### Electron affinity, ionisation energy and band gap computed for a set of films that contain bismuth

The table lists the electron affinity, ionisation energy and band gap of 12 films that contain bismuth, calculated with PBEsol in VASP.

| crystal | crystal structure | film | electron affinity (eV) | ionisation energy (eV) | band gap (eV) |
|---|---|---|---|---|---|
| BiPO4(100) | Cmcm | 10.5 Å | 4.242 | 7.418 | 3.18 |
| BiVO4(001) | I4_1/a | 11.6 Å | 5.067 | 7.200 | 2.13 |
| Bi2O3(001) | Pccn | 11.2 Å | 3.909 | 5.597 | 1.69 |
| Sc2BiBrO4(101) | – | 7 Å, O at the surface | 2.615 | 5.442 | 2.83 |
| Bi3SbTe3S3(010) | Cm | 4.2 Å | 3.471 | 5.153 | 1.68 |
| Bi3SbTe3Se3(010) | Cm | 8.5 Å | 4.103 | 4.846 | 0.74 |
| NaBiS2(11-20) | – | 8 Å, Bi at the surface | 3.006 | 4.788 | 1.78 |
| Bi2SeO2(101) | I4/mmm | 7.4 Å | 3.066 | 4.758 | 1.69 |
| TiAlBi2O6(11-20) | R-3 | 11.1 Å | 3.671 | 4.717 | 1.05 |
| Lu2BiP(11-20) | R-3m | 4.0 Å | 3.801 | 4.464 | 0.66 |
| K2BiSbTe4(010) | C2/m | 6.7 Å | 3.607 | 4.193 | 0.59 |
| Bi2TeO2(101) | – | 8 Å, Bi at the surface | 3.189 | 4.144 | 0.95 |

Of all entries, BiPO4(100) has the largest band gap (3.18 eV) and K2BiSbTe4(010) the smallest band gap (0.59 eV). Crystals with a higher ionisation energy tend to have a larger band gap. Bi3SbTe3S3(010) has a higher ionisation energy than NaBiS2(11-20), 5.153 eV against 4.788 eV. Its band gap is nevertheless smaller, 1.68 eV against 1.78 eV. Another exception concerns Bi3SbTe3Se3(010) and Bi2SeO2(101). The ionisation energy of Bi3SbTe3Se3(010) is higher (4.846 eV against 4.758 eV), but its band gap is smaller (0.74 eV against 1.69 eV for Bi2SeO2(101)). For the 4 crystals that contain tellurium, the mean band gap is 0.99 eV, against 1.88 eV for the rest. Bi3SbTe3Se3(010) and NaBiS2(11-20) have nearly the same ionisation energy (4.846 eV and 4.788 eV) but clearly different band gaps (0.74 eV and 1.78 eV).